This table contains calculated values of the band gaps for 8 crystals that contain fluorine. The calculations were made with PBE in CP2K. The crystal structures were relaxed with r2SCAN before these calculations. Mean atomic masses are taken from the chemical formula and are not results of the calculations.

```
crystal             band gap (eV)  mean atomic mass (u)
Cs2PbF6 (Fm-3m)              4.17                  65.2
BaClF (P4/nmm)               5.86                  63.9
Cd4CF4 (I4/mmm)              1.40                  59.7
Mo2P3F3 (Cmmm)               0.00                  42.7
BaTiF6 (P2/m)                1.13                  37.4
CrF2 (P2_1/c)                0.70                  30.0
Li2TiF6 (P4_2/mnm)           4.54                  19.5
LiF (rock salt)              9.33                  13.0
```

No clear relation between the band gap and the mean atomic mass is seen in this table. A band gap of 9.33 eV is calculated for LiF, the largest value in the table. The smallest, 0.00 eV, belongs to Mo2P3F3.